### Results for crystals of four elements: formation energy and transverse speed of sound

This table gives calculated values of the formation energy and transverse speed of sound for 10 crystals of four elements. The calculations used WC and were carried out in SIESTA.

<table>
<tr><th>crystal</th><th>formation energy (eV/atom)</th><th>transverse speed of sound (km/s)</th></tr>
<tr><td>MgHgPb2As4 (I-4)</td><td>0.00</td><td>1.6</td></tr>
<tr><td>Cu2HgSiTe4 (I-42m)</td><td>-0.01</td><td>1.8</td></tr>
<tr><td>AlGaAg2Te4 (I-4)</td><td>-0.20</td><td>1.7</td></tr>
<tr><td>Cu2HgSiSe4 (I-42m)</td><td>-0.24</td><td>1.8</td></tr>
<tr><td>InTlAg2S4 (I-4)</td><td>-0.34</td><td>1.6</td></tr>
<tr><td>InAgSeS (R3m)</td><td>-0.39</td><td>1.9</td></tr>
<tr><td>Al2CuAuSe4 (I-4)</td><td>-0.48</td><td>1.7</td></tr>
<tr><td>Cd2PbSe2S (P-3m1)</td><td>-0.57</td><td>2.1</td></tr>
<tr><td>MgZn2CdSe4 (P-42m)</td><td>-0.75</td><td>2.0</td></tr>
<tr><td>Li2LuYF8 (I-4)</td><td>-3.87</td><td>2.3</td></tr>
</table>

In general, the formation energy tends to be lower where the transverse speed of sound is higher. A counterexample is provided by Cu2HgSiTe4 and InTlAg2S4. With a transverse speed of sound of 1.8 km/s, Cu2HgSiTe4 exceeds the 1.6 km/s of InTlAg2S4 in this respect, yet its formation energy is higher: -0.01 eV/atom, as opposed to -0.34 eV/atom for InTlAg2S4.